# Band gap, electron affinity and ionisation energy of films that contain oxygen

This table holds calculated values of the band gap, electron affinity and ionisation energy for 16 films that contain oxygen. The calculations were done in SIESTA at the vdW-DF-C09 level. We take the crystal structures as relaxed earlier with PBEsol.

| crystal | crystal structure | film | band gap (eV) | electron affinity (eV) | ionisation energy (eV) |
|---|---|---|---|---|---|
| Al2O3(0001) | R-3c | 6.5 Å | 5.205 | 2.01 | 7.2 |
| SrHfO3(100) | I4/mcm | 8.6 Å | 3.765 | 2.07 | 5.8 |
| LiIO3(10-10) | P6_3 | 14.0 Å | 3.442 | 2.91 | 6.4 |
| Ta2O5(010) | Pmmn | 13.0 Å | 0.817 | 4.60 | 5.4 |
| GaInO3(0001) | R-3 | 4.7 Å | 1.358 | 4.03 | 5.4 |
| SrZnO2(001) | Pnma | 11.3 Å | 1.974 | 3.11 | 5.1 |
| LiTaO3(11-20) | R3c | 7.7 Å | 3.043 | 3.99 | 7.0 |
| VSnO4(100) | Cmmm | 6.5 Å | 0.389 | 6.16 | 6.5 |
| Cu2O(111) | Pn-3m | 9.8 Å | 0.597 | 4.43 | 5.0 |
| HfO2(001) | P4_2/mnm | 9.6 Å | 4.033 | 1.88 | 5.9 |
| ZrHfO4(110) | I4_1/a | 3.6 Å | 3.644 | 2.49 | 6.1 |
| Mg2ZnO3(001) | C2/m | 5.7 Å | 2.169 | 3.53 | 5.7 |
| TiO2(001) | I4_1/amd | 9.6 Å | 1.438 | 4.67 | 6.1 |
| V2CdO6(010) | C2/m | 3.5 Å | 2.482 | 5.15 | 7.6 |
| Li4TaAlO6(010) | Amm2 | 15.5 Å | 3.139 | 2.03 | 5.2 |
| BaZnO2(10-10) | P3_121 | 11.9 Å | 2.000 | 1.66 | 3.7 |

There is a general tendency for the band gap to be smaller in crystals whose electron affinity is larger. Compare LiIO3(10-10) with BaZnO2(10-10). Although the electron affinity of LiIO3(10-10) (2.91 eV) is larger than that of BaZnO2(10-10) (1.66 eV), the band gap of LiIO3(10-10) (3.442 eV) is larger than that of BaZnO2(10-10) (2.000 eV). For the band gap, the two extremes are Al2O3(0001), at 5.205 eV, and VSnO4(100), at 0.389 eV.